# Maximum zone-centre phonon frequency without LO shift and volume per atom of crystals that contain zirconium

Below you'll find the maximum zone-centre phonon frequency without LO shift and volume per atom of 6 crystals that contain zirconium. Everything was calculated in SIESTA 5.4.2 at the vdW-DF level. Just to be clear, the mean atomic mass comes from the formula, not from the calculations.

```
crystal           mean atomic mass (u)  max. phonon at Γ, no LO shift (cm⁻¹)  volume per atom (Å³)
ZrPb2O4 (I4/mmm)                    81                                   517                  16.6
Zr3HfS8 (P-4m2)                     59                                   370                  21.8
ZrN (rock salt)                     53                                   458                  12.5
ZrSiS (P4/nmm)                      50                                   332                  17.9
Zr3HfO8 (P-4m2)                     48                                   631                  11.9
Ca2ZrO4 (I4/mmm)                    34                                   615                  15.0
```

- Crystals with a higher maximum zone-centre phonon frequency without LO shift mostly have a smaller volume per atom.
- ZrPb2O4 and ZrN don't follow the trend. The maximum zone-centre phonon frequency without LO shift of ZrPb2O4 is 517 cm⁻¹, that of ZrN 458 cm⁻¹, yet ZrPb2O4 has the larger volume per atom: 16.6 Å³ against 12.5 Å³.
- Take the 3 crystals that contain oxygen: mean maximum zone-centre phonon frequency without LO shift 588 cm⁻¹. The others: mean maximum zone-centre phonon frequency without LO shift 387 cm⁻¹.